**Change in volume per atom and distance to the site's neighbours for oxygen-doped crystals**

Calculated values (MACE-MPA-0, MACE 0.3.16) of the change in volume per atom and distance to the site's neighbours are tabulated for 10 oxygen-doped crystals.

| crystal | crystal structure | defect | change in volume (%) | mean distance to neighbours (Å) |
|---|---|---|---|---|
| CdSiN2 | R3m | O-doped, cell of 28 atoms | -0.712 | 1.616 |
| Si3N4 | P6_3/m | O-doped, cell of 42 atoms | 0.376 | 1.817 |
| HfGe2N4 | Cc | O-doped, cell of 28 atoms | 2.725 | 2.073 |
| Ga2PN | P-4m2 | O-doped, cell of 32 atoms | -0.097 | 2.164 |
| Ta3NbC4 | P-6m2 | O-doped, cell of 32 atoms | -0.335 | 2.210 |
| GaIn3N4 | P3m1 | O-doped, cell of 32 atoms | 0.429 | 2.254 |
| Ta5NbN6 | Pmm2 | O-doped, cell of 24 atoms | 0.263 | 2.255 |
| Hf2Ti3N5 | C2/m | O-doped, cell of 30 atoms | 0.536 | 2.296 |
| ZrNbN2 | P-6m2 | O-doped, cell of 36 atoms | 0.057 | 2.301 |
| Hf8C5 | R-3m | O-doped, cell of 26 atoms | -0.938 | 2.337 |

The distance to the site's neighbours ranges from 1.616 Å for O-doped CdSiN2 to 2.337 Å for O-doped Hf8C5. The distance to the site's neighbours does not follow the change in volume per atom in any clear way here.